# Density of states near the Fermi level and distance to the site's neighbours for a set of point defects in crystals that contain selenium

We calculated the density of states near the Fermi level and distance to the site's neighbours of 18 point defects in crystals that contain selenium with r2SCAN+D3(BJ) in the unnamed plane-wave code and give the results in the table.

```
crystal     crystal structure                      defect  DOS within 0.4 eV of the Fermi level (states/eV per atom)  mean distance to neighbours (Å)
Pt5Te2Se8                P3m1  Sb-doped, cell of 45 atoms                                                      0.270                             2.64
Hf3WSe8                  Pmm2  Br-doped, cell of 24 atoms                                                      0.465                             2.78
W2Te3Se                    Pm                    12.5% Nb                                                      0.277                             2.82
TiNbSe                 P4/nmm  Br-doped, cell of 24 atoms                                                      0.573                             2.71
TiSe2               CdI2 type                    11.1% Hf                                                      0.278                             2.63
Sb8Se3                   R-3m  Te-doped, cell of 33 atoms                                                      0.146                             3.01
Bi3Se4                   R-3m   I-doped, cell of 28 atoms                                                      0.411                             3.27
W2Mo2Te7Se                 Pm  Bi-doped, cell of 24 atoms                                                      0.315                             2.84
PtSe2               CdI2 type   Y-doped, cell of 27 atoms                                                      0.230                             2.79
NbWSe4                  P-6m2  Bi-doped, cell of 24 atoms                                                      0.492                             2.77
NbSn2Se3S3               P3m1  As-doped, cell of 36 atoms                                                      0.220                             2.57
NbWSeS3                    Cm  Te-doped, cell of 24 atoms                                                      0.400                             2.75
NbSeS                      Pm                    8.33% Bi                                                      0.473                             2.80
AgSe              zinc blende  Cd-doped, cell of 32 atoms                                                      0.766                             2.63
ZrTiSe4                  P2/m                    6.25% Bi                                                      0.331                             2.95
V2Se                   P4/nmm  Te-doped, cell of 24 atoms                                                      0.746                             2.73
NbW2Se2S4                  Cm                      25% Al                                                      0.325                             2.50
Ta2Sn3Se10               C2/m  Bi-doped, cell of 30 atoms                                                      0.248                             2.85
```

Knowing the density of states near the Fermi level of a crystal in this set says little about its distance to the site's neighbours. The density of states near the Fermi level is highest for Cd-doped AgSe (0.766 states/eV per atom) and lowest for Te-doped Sb8Se3 (0.146 states/eV per atom).